The table below lists the band gap and mean nearest-neighbour distance of 15 crystals that contain aluminium, calculated with PBE+D3(BJ) in CP2K. Calculations of this kind do not show whether all of these crystals can be made. Some of them exist only on paper.

| crystal | structure | band gap (eV) | mean nearest-neighbour distance (Å) |
|---|---|---|---|
| AlHO2 | Pmmn | 5.10 | 1.432 |
| AlGaO3 | R-3 | 3.83 | 1.891 |
| Al4C3 | R-3m | 1.40 | 1.953 |
| Al2SeS2 | P-3m1 | 0.41 | 2.267 |
| AlInAsP | P3m1 | 1.18 | 2.436 |
| Al3InAs3P | Pm | 1.25 | 2.437 |
| MgAl2As2 | R-3m | 0.00 | 2.561 |
| AlGaIn2Sb3As | Amm2 | 0.00 | 2.639 |
| AlSb | wurtzite | 1.03 | 2.663 |
| Al2Cu | Immm | 0.00 | 2.665 |
| Al2Ga2BiSb3 | Pmm2 | 0.16 | 2.676 |
| AlAgPbAs2 | Pmmm | 0.00 | 2.677 |
| Sr2Al5Ga3 | P2 | 0.00 | 2.739 |
| NaAlGa | P4/nmm | 0.00 | 2.799 |
| LaAl2 | Cmmm | 0.00 | 2.931 |

At 2.931 Å, the mean nearest-neighbour distance of LaAl2 is the largest in the table, while AlHO2 has the smallest, 1.432 Å. In general, a larger mean nearest-neighbour distance goes with a smaller band gap in this table, though not in every case. This does not hold for Al2Ga2BiSb3 and MgAl2As2. The mean nearest-neighbour distance of Al2Ga2BiSb3 is larger (2.676 Å against 2.561 Å), while its band gap is larger (0.16 eV against 0.00 eV).